This table lists the band gap, electron affinity, mean nearest-neighbour distance and ionisation energy of 10 sheets that contain gallium, as calculated with PBE+D3(BJ) in GPAW 26.7.0.

| crystal | form | band gap (eV) | electron affinity (eV) | mean nearest-neighbour distance (Å) | ionisation energy (eV) |
|---|---|---|---|---|---|
| AlGaCl6 | single layer | 3.913 | 3.99 | 2.3434 | 7.908 |
| LiGaCl4 | single layer | 3.212 | 4.54 | 2.3905 | 7.748 |
| GaS | parallel, S over S | 2.241 | 3.86 | 2.3563 | 6.097 |
| Ga5InSe6 | single layer | 1.913 | 3.93 | 2.4879 | 5.846 |
| GaInSeS | turned 180°, Se over a hollow | 1.154 | 4.67 | 2.5133 | 5.842 |
| Ga3InSe2S2 | 2 layers | 1.578 | 4.12 | 2.4207 | 5.699 |
| Ga2Te2ICl | 2 layers | 1.626 | 4.06 | 2.4827 | 5.689 |
| Ga2In4TeSe5 | single layer | 1.143 | 4.35 | 2.5978 | 5.492 |
| GaSe | turned 180°, Se over a hollow | 1.467 | 3.99 | 2.4684 | 5.453 |
| GaN | single layer | 1.902 | 3.42 | 1.8849 | 5.320 |

With 7.908 eV, AlGaCl6 has the highest ionisation energy listed, while GaN has the lowest at 5.320 eV. In most cases, the crystals whose band gap is larger also have a higher ionisation energy. Compared with GaInSeS, GaN has the larger band gap (1.902 eV against 1.154 eV), yet its ionisation energy, at 5.320 eV against 5.842 eV, is lower. Of the crystals in the table, 3 contain chlorine. Their mean ionisation energy is 7.115 eV, while the remaining ones average 5.678 eV.